For 16 crystals that contain carbon I computed the band gap and density with PBEsol+D3(BJ) in VASP 6.6.1, and the results are collected in the table below. The mean atomic mass column comes straight from the chemical formula rather than from the calculations.

| crystal | structure | mean atomic mass (u) | band gap (eV) | density (g/cm³) |
|---|---|---|---|---|
| CO2 | I-4m2 | 14.7 | 7.599 | 3.05 |
| CO2 | Pnma | 14.7 | 6.494 | 1.71 |
| CO2 | R32 | 14.7 | 5.845 | 2.67 |
| KCdCO3F | P-6m2 | 32.9 | 1.982 | 4.01 |
| GeC | P3m1 | 42.3 | 1.976 | 5.90 |
| SiC | P6_3mc | 20.0 | 1.905 | 3.27 |
| KCdCClO3 | P-6m2 | 35.3 | 1.563 | 3.71 |
| KCdHCO3 | P-6m2 | 30.4 | 1.389 | 3.91 |
| SiGe2C3 | P3m1 | 34.9 | 1.322 | 5.11 |
| SnC | wurtzite | 65.4 | 1.032 | 6.89 |
| SnC | zinc blende | 65.4 | 0.832 | 6.87 |
| Si2PbC3 | Imm2 | 49.9 | 0.654 | 6.74 |
| Ca3SeC | Pm-3m | 42.2 | 0.000 | 3.14 |
| Ca3TeC | Pm-3m | 52.0 | 0.000 | 3.71 |
| As2TeC2 | P-3m1 | 60.3 | 0.000 | 6.51 |
| GePb3C2 | P3m1 | 119.7 | 0.000 | 8.96 |

There is a general tendency for the band gap to be smaller where the mean atomic mass is higher, with some exceptions. One pair that goes against the trend is SnC (wurtzite) and Ca3SeC. The mean atomic mass is 65.4 u for SnC (wurtzite) and 42.2 u for Ca3SeC, while the band gap is 1.032 eV and 0.000 eV, so the band gap of SnC (wurtzite) is larger despite its higher mean atomic mass. The mean band gap is 4.145 eV over the 6 crystals that contain oxygen and 0.772 eV over the others.